Results for films with (11-20) faces: ionisation energy, band gap and electron affinity

Below are calculated values of the ionisation energy, band gap and electron affinity for 10 films with (11-20) faces. The method is PBE+D3(BJ), and the program is SIESTA. The structures used here come from an earlier relaxation with r2SCAN.

```
crystal           crystal structure    film  ionisation energy (eV)  band gap (eV)  electron affinity (eV)
CaClF(11-20)               P6_3/mmc   7.9 Å                    6.80          5.616                    1.18
GaAlAs2(11-20)                  R3m   6.1 Å                    5.11          0.365                    4.74
InB3Sb2P2(11-20)                R3m   3.7 Å                    4.89          1.033                    3.86
CaSb2O6(11-20)                P-31m  10.6 Å                    6.93          1.908                    5.02
MgZnSe2(11-20)                 P3m1   8.3 Å                    6.07          2.679                    3.39
CsCd4P3(11-20)                 R-3m   8.7 Å                    3.75          0.687                    3.06
NaBiS2(11-20)                  R-3m  16.3 Å                    4.60          1.595                    3.01
In3AsP2(11-20)                 P3m1   6.4 Å                    5.00          0.661                    4.34
CaAgAs(11-20)              P6_3/mmc   8.8 Å                    3.71          0.373                    3.34
Al2AsP(11-20)                   R3m   3.9 Å                    5.68          2.197                    3.49
```

At the top of the range in ionisation energy stands CaSb2O6(11-20), with 6.93 eV. At the bottom stands CaAgAs(11-20), with 3.71 eV. The table shows a link between the two properties. A larger band gap mostly comes with a higher ionisation energy. CsCd4P3(11-20) and GaAlAs2(11-20) go against this tendency. The band gap of CsCd4P3(11-20) is larger, 0.687 eV against 0.365 eV. Yet its ionisation energy is lower, 3.75 eV against 5.11 eV.